# Data for films with (010) faces: band gap and ionisation energy

For each of 8 films with (010) faces, the table gives the band gap and ionisation energy as calculated with PBEsol in GPAW with local orbitals. Crystal structures were relaxed beforehand with r2SCAN.

```
crystal          crystal structure    film  band gap (eV)  ionisation energy (eV)
ScOF(010)                   P2_1/c   5.1 Å            2.8                   3.953
Ge2BiSbTe5(010)                 Cm   9.1 Å            0.2                   4.512
PbTe(010)                NiAs type   7.7 Å            0.6                   4.697
Ge6TeSe5(010)                   Cm  11.9 Å            0.9                   4.918
In4AsP3(010)                    Cm  10.5 Å            1.2                   5.177
ZnCd2Te2Se(010)               Imm2   4.4 Å            1.6                   5.237
CaH2(010)                     Pnma   3.6 Å            3.4                   5.465
HfTiS4(010)                   Cmmm   8.4 Å            0.3                   6.204
```

The band gap is largest for CaH2(010) and smallest for Ge2BiSbTe5(010), at 3.4 eV and 0.2 eV respectively. Within this set, the band gap gives no useful indication of the ionisation energy. Crystals that contain tellurium (4 in the table) average 0.8 eV in band gap, against 1.9 eV for the others.